The table below lists the density of states near the Fermi level, formation energy and net spin moment per atom of 9 crystals that contain silver, as calculated with PBEsol in VASP 6.6.1.

```
crystal	DOS within 0.2 eV of the Fermi level (states/eV per atom)	formation energy (eV/atom)	net moment per atom (μB)
TiCo2Ag (P4/mmm)	0.694	-0.0454	0.20
LuCo3Ag2 (P6/mmm)	0.869	0.1030	0.68
Co2CuAg3Sn2 (Amm2)	0.783	0.1693	0.31
Co2Ni2Ag (R-3m)	1.229	0.2305	0.91
Co5CuAg2 (P3m1)	0.831	0.2565	1.00
Fe2CoAg (Cmmm)	0.584	0.2599	1.74
Li4In2CoAg (R3m)	0.549	-0.1582	0.05
CoAg2Sn (Pm)	0.791	0.1587	0.34
Co2CuAg3 (P2/m)	0.919	0.3653	0.56
```

Looking at the net spin moment per atom column, Fe2CoAg stands at the top with 1.74 μB, whereas Li4In2CoAg, at 0.05 μB, has the smallest net spin moment per atom of the table. The two properties tend to move together: where the formation energy is higher, the net spin moment per atom is usually larger too. One exception is Co2CuAg3Sn2 compared with LuCo3Ag2. Although the formation energy of Co2CuAg3Sn2 is higher, at 0.1693 eV/atom against 0.1030 eV/atom, its net spin moment per atom of 0.31 μB is smaller than the 0.68 μB of LuCo3Ag2.